Calculated maximum shift of a host atom and maximum gap near the Fermi level of point defects in crystals that contain iodine

The table covers 8 point defects in crystals that contain iodine. Their maximum shift of a host atom and maximum gap near the Fermi level were obtained from calculations with PBEsol in Quantum ESPRESSO.

| crystal | crystal structure | defect | max. shift of a host atom (Å) | max. gap near the Fermi level (eV) |
|---|---|---|---|---|
| LaIO | P4/nmm | Li interstitial, cell of 25 atoms | 0.068 | 3.399 |
| NaI | rock salt | H interstitial, cell of 33 atoms | 0.097 | 1.405 |
| CsGeIBr2 | Amm2 | Br-on-I antisite, cell of 30 atoms | 0.136 | 0.468 |
| Ca2MgCdI2N2 | Cmm2 | Mg-on-Cd antisite, cell of 32 atoms | 0.174 | 0.582 |
| InCuPI | I2_12_12_1 | Cu vacancy, cell of 31 atoms | 0.238 | 0.281 |
| Ca3PI3 | I4_132 | Cu interstitial, cell of 29 atoms | 0.356 | 1.565 |
| KI | rock salt | I interstitial, cell of 33 atoms | 0.519 | 3.232 |
| CuI | wurtzite | H interstitial, cell of 37 atoms | 0.906 | 1.410 |

The H interstitial in CuI has the largest maximum shift of a host atom in the table (0.906 Å), and the Li interstitial in LaIO has the smallest maximum shift of a host atom (0.068 Å). Maximum shift of a host atom and maximum gap near the Fermi level show no consistent trend with respect to each other here.